For 10 crystals that contain cadmium, density, formation energy and volume per atom were calculated with rev-vdW-DF2 in VASP and are given in the table. Mean atomic masses were taken from the formulas and were not a result of the calculations.

| crystal | structure | density (g/cm³) | formation energy (eV/atom) | mean atomic mass (u) | volume per atom (Å³) |
|---|---|---|---|---|---|
| CdPbSeS | P-6m2 | 5.40 | −0.368 | 107.66 | 33.1 |
| CdPb2Br6 | P3m1 | 5.63 | −1.105 | 111.80 | 33.0 |
| Cd2TeSe | P4mm | 6.96 | −0.349 | 107.85 | 25.7 |
| Cd3SnTeSe3 | P4mm | 6.69 | −0.424 | 102.56 | 25.5 |
| MnCdCl4 | C2/m | 3.61 | −1.191 | 51.52 | 23.7 |
| Cd2SeS | P4/nmm | 6.39 | −0.548 | 83.96 | 21.8 |
| Cd3SnS4 | P4/mmm | 5.67 | −0.602 | 73.02 | 21.4 |
| Zn2CdSn3O6 | P4mm | 5.59 | −1.176 | 57.94 | 17.2 |
| CdGe2SnO4 | I4mm | 5.81 | −1.200 | 55.05 | 15.7 |
| Cd2FeClO3 | P4/nmm | 6.16 | −1.091 | 52.02 | 14.0 |

On the whole, a higher formation energy went with a higher mean atomic mass in this table. The comparison of Cd3SnTeSe3 with CdPb2Br6 ran the other way. With −0.424 eV/atom against −1.105 eV/atom, Cd3SnTeSe3 had the higher formation energy, yet its mean atomic mass of 102.56 u was lower than the 111.80 u of CdPb2Br6. The tendency also failed for Cd2FeClO3 compared with Zn2CdSn3O6: the formation energy was −1.091 eV/atom for Cd2FeClO3 and −1.176 eV/atom for Zn2CdSn3O6, so Cd2FeClO3 had the higher formation energy, but the mean atomic mass of Cd2FeClO3 (52.02 u) was lower than that of Zn2CdSn3O6 (57.94 u). Although CdPb2Br6 and Cd2FeClO3 were close in formation energy (−1.105 eV/atom, −1.091 eV/atom), their mean atomic mass was not: 111.80 u for CdPb2Br6, 52.02 u for Cd2FeClO3. The formation energy ranged from −1.200 eV/atom for CdGe2SnO4 to −0.349 eV/atom for Cd2TeSe. Of the crystals listed, 4 contain selenium. Their mean formation energy was −0.422 eV/atom, that of the others −1.061 eV/atom.